**Calculated density and volume per atom for crystals with the zinc-blende structure**

This entry holds the density and volume per atom of 7 crystals with the zinc-blende structure, as calculated with PBE0 in VASP 6.6.1. The mean atomic mass is not a calculated result. It follows directly from the formula.

```
crystal	density (g/cm³)	mean atomic mass (u)	volume per atom (Å³)
KCl	1.4	37.3	43.1
KBr	2.0	59.5	50.2
BeTe	5.1	68.3	22.4
ZnSe	5.2	72.2	23.2
RbBr	2.4	82.7	57.9
KI	2.2	83.0	62.4
BaTe	3.7	132.5	60.0
```

In most pairs of crystals, the one with the higher mean atomic mass also has the larger volume per atom. Compare BeTe and KCl: mean atomic mass 68.3 u and 37.3 u, volume per atom 22.4 Å³ and 43.1 Å³. Here the crystal with the higher mean atomic mass has the smaller volume per atom, against the trend. When one element is replaced by the next one down its group, the volume per atom goes up every time: KCl 43.1 Å³, KBr 50.2 Å³, KI 62.4 Å³.